### Table of calculated density of states near the Fermi level, work function and surface energy for films that contain carbon

The following table contains 9 films that contain carbon. For each, the density of states near the Fermi level, work function and surface energy were computed with PBE in Quantum ESPRESSO 7.5.

| crystal | crystal structure | film | DOS within 0.2 eV of the Fermi level (states/eV per atom) | work function (eV) | surface energy (J/m²) |
|---|---|---|---|---|---|
| HfC(001) | rock salt | 16.3 Å | 0.124 | 4.1 | 1.71 |
| TaNb2C3(001) | I4/mmm | 6.7 Å | 0.381 | 3.4 | 1.51 |
| Ta2NbC3(001) | I4/mmm | 6.7 Å | 0.385 | 3.6 | 1.51 |
| GeSn3C2(11-20) | P3m1 | 5.7 Å | 0.410 | 4.2 | 0.35 |
| TiWC2(10-10) | R-3m | 4.4 Å | 0.445 | 4.5 | 3.40 |
| FeBC(10-10) | P6_3mc | 4.7 Å | 0.507 | 4.7 | 1.65 |
| Ti2SnC(11-20) | P6_3/mmc | 6.3 Å | 0.874 | 3.6 | 2.03 |
| TaVC(11-20) | P3m1 | 4.5 Å | 0.926 | 3.7 | 3.29 |
| Zr4TiC5(100) | C2/m | 4.7 Å | 0.971 | 3.7 | 3.76 |

As a rule, the crystals whose density of states near the Fermi level is higher are also those whose surface energy is higher. The tendency is not without exceptions. The tendency does not hold for GeSn3C2(11-20) and HfC(001): with 0.410 states/eV per atom the density of states near the Fermi level of GeSn3C2(11-20) is higher than the 0.124 states/eV per atom of HfC(001), while the surface energy of GeSn3C2(11-20), 0.35 J/m², is lower than that of HfC(001), 1.71 J/m². The density of states near the Fermi level ranges from 0.124 states/eV per atom for HfC(001) to 0.971 states/eV per atom for Zr4TiC5(100). Among the crystals in the table, 3 contain titanium. Their mean density of states near the Fermi level is 0.763 states/eV per atom, while that of the rest is 0.456 states/eV per atom.